Computed mean nearest-neighbour distance and surface energy of films with (010) faces that contain tungsten

The table below lists 18 films with (010) faces that contain tungsten with their mean nearest-neighbour distance and surface energy, all calculated with PET-OMat-S in UPET.

```json
[
  {"crystal": "TaW2(010)", "crystal structure": "Fmmm", "film": "6.9 Å", "mean nearest-neighbour distance (Å)": 2.74, "surface energy (J/m²)": 3.0},
  {"crystal": "TaW(010)", "crystal structure": "P2/m", "film": "20.4 Å", "mean nearest-neighbour distance (Å)": 2.74, "surface energy (J/m²)": 2.7},
  {"crystal": "NbWMo(010)", "crystal structure": "Fmm2", "film": "9.0 Å", "mean nearest-neighbour distance (Å)": 2.71, "surface energy (J/m²)": 2.7},
  {"crystal": "W2Mo3(010)", "crystal structure": "Fmmm", "film": "6.7 Å", "mean nearest-neighbour distance (Å)": 2.68, "surface energy (J/m²)": 3.0},
  {"crystal": "AgW4(010)", "crystal structure": "Fmmm", "film": "6.7 Å", "mean nearest-neighbour distance (Å)": 2.67, "surface energy (J/m²)": 2.5},
  {"crystal": "Zr3Ru2WSi3(010)", "crystal structure": "Amm2", "film": "5.9 Å", "mean nearest-neighbour distance (Å)": 2.57, "surface energy (J/m²)": 2.3},
  {"crystal": "W2MoSi5Ge(010)", "crystal structure": "Cm", "film": "4.6 Å", "mean nearest-neighbour distance (Å)": 2.54, "surface energy (J/m²)": 1.9},
  {"crystal": "Ta2WMoSi8(010)", "crystal structure": "Cmm2", "film": "4.0 Å", "mean nearest-neighbour distance (Å)": 2.54, "surface energy (J/m²)": 2.1},
  {"crystal": "TaWMo2Si8(010)", "crystal structure": "Cmm2", "film": "3.9 Å", "mean nearest-neighbour distance (Å)": 2.52, "surface energy (J/m²)": 2.1},
  {"crystal": "WSbP(010)", "crystal structure": "Cmc2_1", "film": "6.0 Å", "mean nearest-neighbour distance (Å)": 2.48, "surface energy (J/m²)": 0.9},
  {"crystal": "TaWMoP3(010)", "crystal structure": "Amm2", "film": "6.5 Å", "mean nearest-neighbour distance (Å)": 2.47, "surface energy (J/m²)": 2.2},
  {"crystal": "WP2(010)", "crystal structure": "C2/m", "film": "9.4 Å", "mean nearest-neighbour distance (Å)": 2.38, "surface energy (J/m²)": 1.7},
  {"crystal": "Hf2W2N5(010)", "crystal structure": "C2/m", "film": "6.4 Å", "mean nearest-neighbour distance (Å)": 2.06, "surface energy (J/m²)": 1.1},
  {"crystal": "ScWO4(010)", "crystal structure": "Cmmm", "film": "10.4 Å", "mean nearest-neighbour distance (Å)": 2.01, "surface energy (J/m²)": 0.7},
  {"crystal": "TaWN2(010)", "crystal structure": "Cm", "film": "4.5 Å", "mean nearest-neighbour distance (Å)": 2.00, "surface energy (J/m²)": 1.3},
  {"crystal": "TiIr2WO8(010)", "crystal structure": "Immm", "film": "9.7 Å", "mean nearest-neighbour distance (Å)": 1.96, "surface energy (J/m²)": 1.2},
  {"crystal": "Ta3WO8(010)", "crystal structure": "Cmmm", "film": "7.1 Å", "mean nearest-neighbour distance (Å)": 1.95, "surface energy (J/m²)": 0.9},
  {"crystal": "IrWO5(010)", "crystal structure": "Amm2", "film": "5.9 Å", "mean nearest-neighbour distance (Å)": 1.91, "surface energy (J/m²)": 0.8}
]
```

On average, the surface energy is 0.9 J/m² for the 4 crystals that contain oxygen and 2.1 J/m² for all others. The surface energy and the mean nearest-neighbour distance mostly move together here. A crystal with a higher surface energy usually also has a larger mean nearest-neighbour distance. One exception is TaWN2(010) compared with WSbP(010): TaWN2(010) has the higher surface energy of the two (1.3 J/m² against 0.9 J/m²), yet its mean nearest-neighbour distance is smaller (2.00 Å against 2.48 Å).